### Data on point defects in crystals that contain copper: density of states near the Fermi level and maximum atomic spin moment

Calculations with PBE in CP2K provided the density of states near the Fermi level and maximum atomic spin moment for the 7 point defects in crystals that contain copper in the following table. Structural relaxation preceded the calculations and was done with PBEsol.

| crystal | crystal structure | defect | DOS within 0.4 eV of the Fermi level (states/eV per atom) | max. spin moment of an atom (μB) |
|---|---|---|---|---|
| MnCu2SnS4 | I-42m | 25% Pd | 0.311 | 4.348 |
| Cu7Ag2Au3 | P-4m2 | 14.3% Mn | 0.341 | 4.245 |
| Co2CuBiO4 | C2/m | Mn-doped, cell of 32 atoms | 0.291 | 3.844 |
| BaYFeCuO5 | P4mm | 20% N | 0.264 | 2.796 |
| Al6Cu2Ru | P-3m1 | Mn-doped, cell of 36 atoms | 0.422 | 2.591 |
| MgCu2 | R-3m | 25% Fe, −1.5% biaxial strain in the (111) plane | 0.638 | 2.574 |
| NiCu8Pt3 | Pmmm | 12.5% Co | 0.900 | 0.000 |

There is a tendency for the maximum atomic spin moment to be smaller where the density of states near the Fermi level is higher. One case against the tendency: MnCu2SnS4 with 25% Pd, with a higher density of states near the Fermi level than BaYFeCuO5 with 20% N (0.311 states/eV per atom against 0.264 states/eV per atom), has a maximum atomic spin moment of 4.348 μB, which is larger than the 2.796 μB of BaYFeCuO5 with 20% N. Of all entries, MnCu2SnS4 with 25% Pd has the largest maximum atomic spin moment (4.348 μB) and NiCu8Pt3 with 12.5% Co the smallest (0.000 μB).